The 11 crystals that contain titanium in the table below are compared by their volumes per atom, which were computed with SevenNet 0.13.0 at the SevenNet-0 level. While the other values come from the calculations, the mean atomic mass is fixed by the formula of each crystal. This type of calculation does not reveal whether each of these crystals can be made, and some of them have only been proposed on paper.

```
crystal            volume per atom (Å³)  mean atomic mass (u)
BaCaTi2O6 (P4mm)                 12.899                 36.91
HfTiPb2O6 (I4mm)                 13.742                 73.68
ZrHf2TiN4 (C2/m)                 11.396                 69.01
Ti4AlGaC2 (P-6m2)                13.874                 39.02
Hf3TiN4 (Pm-3m)                  11.282                 79.92
HfTiO4 (P4/nbm)                  10.542                 48.39
TiSi5C6 (P3m1)                   10.861                 21.70
Sr3TiRuO7 (I4mm)                 13.380                 43.65
HfTi3Si4 (Pm)                    15.566                 54.30
Hf2TiNbO8 (P-42m)                10.868                 52.15
Ti2Ta2NbC5 (C2/m)                10.874                 61.06
```

There is no clear link between the mean atomic mass and the volume per atom in the data collected here. Of all the crystals in the table, HfTi3Si4 has the largest volume per atom at 15.566 Å³, while HfTiO4 has the smallest volume per atom at 10.542 Å³.